The effective hole mass, effective electron mass and minimum direct gap below were calculated for 7 crystals of space group C2 with PBEsol, using VASP 6.6.1. The geometries used here were relaxed with PBE beforehand.

| crystal | hole mass (mₑ) | electron mass (mₑ) | minimum direct gap (eV) |
|---|---|---|---|
| Ga3In2P5 | 0.15 | 0.07 | 0.95 |
| YSc4InN6 | 0.44 | 0.33 | 1.39 |
| Al4N3F3 | 1.93 | 0.34 | 2.97 |
| YSc2Al2GaN6 | 0.64 | 0.41 | 1.74 |
| GaInTeSe | 0.44 | 0.53 | 0.38 |
| Si3GeO8 | 2.34 | 0.62 | 4.44 |
| GeC2O6 | 2.01 | 0.77 | 4.44 |

Where the effective electron mass is larger, the effective hole mass is usually larger too. Not all crystals follow this. GaInTeSe has a larger effective electron mass than Al4N3F3 (0.53 mₑ against 0.34 mₑ) but a smaller effective hole mass (0.44 mₑ against 1.93 mₑ). Crystals that contain indium (3 in the table) average 0.31 mₑ in effective electron mass, the rest 0.54 mₑ. At 0.77 mₑ, the effective electron mass of GeC2O6 is the largest in the table. At 0.07 mₑ, that of Ga3In2P5 is the smallest.